### Calculated surface energy, density of states near the Fermi level and work function for films with (100) faces

This table holds the surface energy, density of states near the Fermi level and work function of 6 films with (100) faces, calculated with PBEsol in the unnamed plane-wave code.

```
crystal          crystal structure    film  surface energy (J/m²)  DOS within 0.2 eV of the Fermi level (states/eV per atom)  work function (eV)
Fe3Ni2Pt(100)                 Pmma   7.3 Å                   2.67                                                        1.0                4.87
RuB2(100)                     Pmmn  18.5 Å                   2.90                                                        0.2                5.11
Ta6Nb(100)                    C2/m  15.4 Å                   2.82                                                        1.3                4.15
Ca2CuCl2O2(100)             I4/mmm   7.6 Å                   0.77                                                        0.4                5.11
Al4CoNiRu2(100)             I4/mmm   4.2 Å                   2.45                                                        1.2                4.84
ThOsSi3(100)                  I4mm   6.3 Å                   1.73                                                        0.4                4.17
```

In this set, knowing the work function of a crystal tells me little about its surface energy.